**Volume per atom and Poisson's ratio of crystals of two elements**

Values of volume per atom and Poisson's ratio are given for 13 crystals of two elements. All were obtained from PET-OMat-S calculations performed with UPET 0.3.1.

```
crystal,volume per atom (Å³),Poisson's ratio
FeSe (rock salt),17.3,0.4602
MnHg (CsCl type),18.5,0.3863
MnMo (CsCl type),13.4,0.3800
Fe3Pd2 (I4/mmm),13.5,0.3632
SiBi7 (Pm-3m),33.3,0.3531
ThPt5 (P6/mmm),18.7,0.3277
TiO2 (Pbcn),10.5,0.3261
CdTe (rock salt),28.9,0.2910
NiRu3 (Cu3Au type),13.1,0.2757
GdZn (CsCl type),23.5,0.2569
Si3Ge (R3m),21.1,0.2111
SrSi2 (CdI2 type),23.6,0.2105
YN (rock salt),14.7,0.1928
```

No clear relation between the volume per atom and the Poisson's ratio is apparent in the table. The Poisson's ratio ranges from 0.1928 for YN to 0.4602 for FeSe.